**Density and maximum zone-centre phonon frequency without LO shift in a set of crystals of space group P3m1**

We calculated the density and maximum zone-centre phonon frequency without LO shift of 16 crystals of space group P3m1 with PET-OMat-S, using UPET. The table shows the results. The mean atomic mass is taken from the formula, so it is not an output of the calculations.

\begin{tabular}{lrrr}
\hline
crystal & mean atomic mass (u) & density (g/cm³) & max. phonon at Γ, no LO shift (cm⁻¹) \\
\hline
HgPb5TeSe5 & 146.6 & 6.58 & 142 \\
WMoGe & 117.5 & 12.21 & 231 \\
Cd4Pb2Se3S3 & 99.8 & 5.33 & 264 \\
In3NiCu & 93.3 & 8.19 & 200 \\
Ta3NbCo8 & 92.3 & 12.12 & 357 \\
Ni2Cu3Pd4Sn3 & 90.8 & 9.96 & 208 \\
Ga2InSbAs2 & 87.6 & 5.22 & 233 \\
AlCoAg2 & 75.4 & 8.15 & 318 \\
TaCrN2 & 65.2 & 9.05 & 570 \\
Si6Ge7Sn2C & 57.9 & 4.34 & 695 \\
HfNbAlN3 & 56.7 & 8.96 & 652 \\
Mg6Te2SeS3 & 48.0 & 2.93 & 375 \\
Si2GeSnC2 & 45.3 & 4.76 & 764 \\
Al3GaIn2N6 & 38.7 & 5.12 & 782 \\
ScGaN2 & 35.7 & 4.48 & 610 \\
KNaSi7 & 28.7 & 2.39 & 351 \\
\hline
\end{tabular}

The maximum zone-centre phonon frequency without LO shift of Al3GaIn2N6, 782 cm⁻¹, is the highest value in the table, and that of HgPb5TeSe5, 142 cm⁻¹, is the lowest. The mean atomic mass and the maximum zone-centre phonon frequency without LO shift tend to move in opposite directions: a higher mean atomic mass usually goes with a lower maximum zone-centre phonon frequency without LO shift. Si6Ge7Sn2C goes against this tendency: its mean atomic mass is higher than that of KNaSi7 (57.9 u against 28.7 u), yet its maximum zone-centre phonon frequency without LO shift is higher (695 cm⁻¹ against 351 cm⁻¹). Grouping the crystals shows that the 4 which contain nitrogen reach a mean maximum zone-centre phonon frequency without LO shift of 654 cm⁻¹, against 345 cm⁻¹ for the others.